The table below collects the calculated band gaps of 6 crystals of space group R3 that contain antimony, obtained with PBEsol+D3(BJ) in GPAW. The structures used here had been relaxed beforehand with r2SCAN. Mean atomic masses are taken from the formula rather than from the calculations.

| crystal | band gap (eV) | mean atomic mass (u) |
|---|---|---|
| GaIn6Sb7 | 0.0 | 115.1 |
| AlIn6Sb7 | 0.0 | 112.0 |
| In6BSb7 | 0.0 | 110.9 |
| SnSbPS6 | 0.2 | 51.5 |
| Ag6SbPSe6 | 0.8 | 91.0 |
| Ag6SbPS6 | 0.9 | 70.9 |

In general, a larger band gap goes with a lower mean atomic mass, though not in every case. For Ag6SbPSe6, the band gap of 0.8 eV exceeds the 0.2 eV of SnSbPS6, yet its mean atomic mass is higher, 91.0 u against 51.5 u, contrary to the trend. Averaged over the 3 crystals that contain indium, the band gap comes to 0.0 eV, while the others average 0.6 eV.